Calculated density of states near the Fermi level, net spin moment per atom and formation energy of crystals that contain iron

The table below lists the calculated density of states near the Fermi level, net spin moment per atom and formation energy of 9 crystals that contain iron. All values were obtained with PBEsol in CP2K 2026.2.

| crystal | structure | DOS within 0.2 eV of the Fermi level (states/eV per atom) | net moment per atom (μB) | formation energy (eV/atom) |
|---|---|---|---|---|
| VFeAs2 | Pmn2_1 | 0.6 | 0.66 | -0.3132 |
| LaFe2BiO6 | R32 | 0.5 | 0.66 | -1.7990 |
| SrZrFe4Ge4 | C2/m | 0.6 | 0.76 | -0.2692 |
| FeSe | NiAs type | 1.0 | 1.21 | -0.0868 |
| MnFeCo2Ni4 | Pmm2 | 0.9 | 1.43 | -0.0739 |
| FeNi | R-3m | 0.8 | 1.61 | -0.0054 |
| Fe3Ni2Pt | C2/m | 0.6 | 1.63 | -0.1376 |
| MnFeNiPt | P4mm | 1.2 | 1.95 | -0.0736 |
| Fe6CoNi2Pt | P4mm | 0.8 | 1.97 | -0.0398 |

The mean net spin moment per atom is 0.82 μB for the crystals outside the group of 5 that contain nickel, and 1.72 μB within that group. There is a general tendency for the net spin moment per atom to be larger in crystals whose formation energy is higher. Not every pair follows the rule. For MnFeCo2Ni4 the formation energy is -0.0739 eV/atom and for Fe3Ni2Pt it is -0.1376 eV/atom, yet the net spin moment per atom of MnFeCo2Ni4 (1.43 μB) is smaller than that of Fe3Ni2Pt (1.63 μB). The same kind of deviation is seen between FeNi and MnFeNiPt. The formation energy of FeNi is higher than that of MnFeNiPt (-0.0054 eV/atom and -0.0736 eV/atom), and yet the net spin moment per atom of FeNi is smaller, at 1.61 μB against 1.95 μB.